Maximum zone-centre phonon frequency without LO shift, Poisson's ratio and shear modulus of crystals of space group I4/mmm

UPET 0.3.1 was used with PET-OMat-S for all entries. The table holds maximum zone-centre phonon frequency without LO shift, Poisson's ratio and shear modulus. It covers 7 crystals of space group I4/mmm.

```
crystal   max. phonon at Γ, no LO shift (cm⁻¹)  Poisson's ratio  shear modulus (GPa)
K2CdCl4                                 233.04            0.331                  7.6
ZrRu2Si2                                475.66            0.316                 77.8
AlMo2                                   317.48            0.316                 75.3
ThCr2Si2                                373.38            0.292                 60.9
Al3Mo2                                  369.42            0.289                 69.2
CsV2P2                                  378.14            0.258                 21.1
Cr4N3                                   610.23            0.209                113.6
```

The maximum zone-centre phonon frequency without LO shift tends to go against the Poisson's ratio. Crystals whose Poisson's ratio is higher mostly have a maximum zone-centre phonon frequency without LO shift that is lower. Not every pair fits. ZrRu2Si2 has the higher Poisson's ratio, 0.316 compared with 0.289 for Al3Mo2. Its maximum zone-centre phonon frequency without LO shift, 475.66 cm⁻¹, is higher than the 369.42 cm⁻¹ of Al3Mo2. Among these crystals, Cr4N3 has the highest maximum zone-centre phonon frequency without LO shift. K2CdCl4 has the lowest one.